# Point defects in crystals that contain barium: maximum shift of a host atom, outward shift of the neighbours and defect formation energy

The table below lists the maximum shift of a host atom, outward shift of the neighbours and defect formation energy of 13 point defects in crystals that contain barium, as calculated with PBE in Quantum ESPRESSO.

\begin{tabular}{lrrrrr}
\hline
crystal & crystal structure & defect & max. shift of a host atom (Å) & mean outward shift of neighbours (Å) & defect formation energy (eV) \\
\hline
BaSrF4 & R-3m & Sr-on-Ba antisite, cell of 24 atoms & 0.1 & -0.09 & -0.1 \\
BaTi2As2O & P4/mmm & Ti-on-As antisite, cell of 24 atoms & 0.2 & -0.08 & 4.6 \\
BaSrNb2O6 & P4/mmm & O vacancy (site 2 of 3), cell of 29 atoms & 0.1 & -0.05 & 6.0 \\
Ba2ZrHfO6 & P4/mmm & O vacancy (next to 1 Hf and 1 Zr), cell of 29 atoms & 0.1 & 0.03 & 6.5 \\
Ba2ScTaO6 & P4/mmm & Ba vacancy, cell of 29 atoms & 0.1 & 0.07 & 8.0 \\
BaSr2Ti3O9 & Cmmm & O vacancy (site 2 of 4), cell of 29 atoms & 0.1 & 0.07 & 5.2 \\
Ba2YNbO6 & Fm-3m & Ba vacancy, cell of 29 atoms & 0.1 & 0.09 & 8.1 \\
BaZrO3 & cubic perovskite & Zr vacancy, cell of 39 atoms & 0.1 & 0.10 & 15.6 \\
BaHg & CsCl type & Ba vacancy, cell of 31 atoms & 0.2 & 0.13 & 0.6 \\
Ba2ZrO4 & I4/mmm & Ba vacancy, cell of 34 atoms & 0.3 & 0.17 & 7.4 \\
BaSrTi2O6 & P4mm & Ti vacancy (6-fold site), cell of 39 atoms & 0.5 & 0.19 & 14.2 \\
BaTiO3 & Amm2 & O vacancy (next to 1 Ti), cell of 29 atoms & 0.3 & 0.33 & 5.3 \\
Ba2SrTi3O9 & P4mm & O vacancy (site 6 of 6), cell of 29 atoms & 0.4 & 0.38 & 5.1 \\
\hline
\end{tabular}

The outward shift of the neighbours is largest for the O vacancy in Ba2SrTi3O9, at 0.38 Å, and smallest for the Sr-on-Ba antisite in BaSrF4, at -0.09 Å. On the whole, the crystals with the larger outward shift of the neighbours are also those with the larger maximum shift of a host atom. Compare the Ba vacancy in Ba2YNbO6 with the Ti-on-As antisite in BaTi2As2O. The outward shift of the neighbours is larger for the Ba vacancy in Ba2YNbO6 (0.09 Å, against -0.08 Å), while the maximum shift of a host atom of the Ba vacancy in Ba2YNbO6 is smaller (0.1 Å, against 0.2 Å).